Change in volume per atom and distance to the site's neighbours for point defects in crystals that contain hafnium

This table collects 10 point defects in crystals that contain hafnium together with their change in volume per atom and distance to the site's neighbours. The values come from calculations with PBEsol, run in the unnamed code.

| crystal | crystal structure | defect | change in volume (%) | mean distance to neighbours (Å) |
|---|---|---|---|---|
| HfNb3O8 | R-3m | 4.17% N | 0.78 | 2.1104 |
| HfO2 | P2_1/c | Rh-doped, cell of 24 atoms | −0.51 | 2.1437 |
| HfSiC2 | P-4m2 | B-doped, cell of 32 atoms | 0.82 | 2.1496 |
| Hf3TiN4 | C2/m | B-doped, cell of 48 atoms | 0.76 | 2.2152 |
| ZrHfN2 | P-6m2 | 12.5% C | 0.98 | 2.2663 |
| Hf2TiN3 | P2_1/m | S-doped, cell of 24 atoms | 4.02 | 2.4117 |
| Zr4HfN4 | I4/m | Bi-doped, cell of 36 atoms | 1.62 | 2.4597 |
| HfN | NiAs type | Se-doped, cell of 48 atoms | 2.83 | 2.4714 |
| HfCu2P2 | P-3m1 | Sc-doped, cell of 30 atoms | 0.13 | 2.6451 |
| ZrHfV4 | F-43m | W-doped, cell of 24 atoms | −1.54 | 2.9678 |

For this set of crystals, there is no clear link between the distance to the site's neighbours and the change in volume per atom. We can split the table into two groups: 3 crystals that contain zirconium, with a mean distance to the site's neighbours of 2.5646 Å, and the rest, with a mean of 2.3067 Å.